Calculated transverse speed of sound, Young's modulus and mean nearest-neighbour distance of crystals that contain silicon

This table holds 14 crystals that contain silicon. Each row gives the transverse speed of sound, Young's modulus and mean nearest-neighbour distance, calculated with SevenNet-0 in SevenNet 0.13.0.

```
crystal      structure  transverse speed of sound (km/s)  Young's modulus (GPa)  mean nearest-neighbour distance (Å)
Hf2SiSnO8         Pmmm                             3.511                  245.9                                1.970
Mg2SiGeN4         P2_1                             4.724                  212.3                                1.866
HfSi3Ge2N8          C2                             3.723                  198.2                                1.777
VW3Si8            Immm                             2.829                  184.1                                2.589
Zr2SiSnO8        I-4m2                             3.446                  162.3                                1.860
AlNi12Si2Ge     I4/mmm                             2.543                  143.7                                2.458
WSiGe             Pmmn                             2.175                  140.0                                2.635
TiCoNiSi6         P3m1                             2.995                  107.7                                2.326
CuSi2SnO6         C2/c                             2.934                   92.7                                1.721
GdSiO             R-3m                             2.140                   76.9                                2.332
Pd4Si3Ge        P2_1/m                             1.824                   73.9                                2.473
CoSiGe          P4/mmm                             1.882                   63.8                                2.370
CoNi2RuSi8         R3m                             1.726                   44.0                                2.331
SiGe6Pb           Amm2                             1.432                   30.8                                2.526
```

- The transverse speed of sound and the mean nearest-neighbour distance tend to move in opposite directions. A higher transverse speed of sound usually goes with a smaller mean nearest-neighbour distance.
- An exception is VW3Si8 against CoNi2RuSi8: VW3Si8 has the higher transverse speed of sound of the two (2.829 km/s against 1.726 km/s), yet its mean nearest-neighbour distance of 2.589 Å is larger than that of CoNi2RuSi8 (2.331 Å).
- CuSi2SnO6 shows the smallest mean nearest-neighbour distance, 1.721 Å. WSiGe shows the largest, 2.635 Å.

These results say nothing about whether each crystal can be made. Some of the crystals exist only on paper.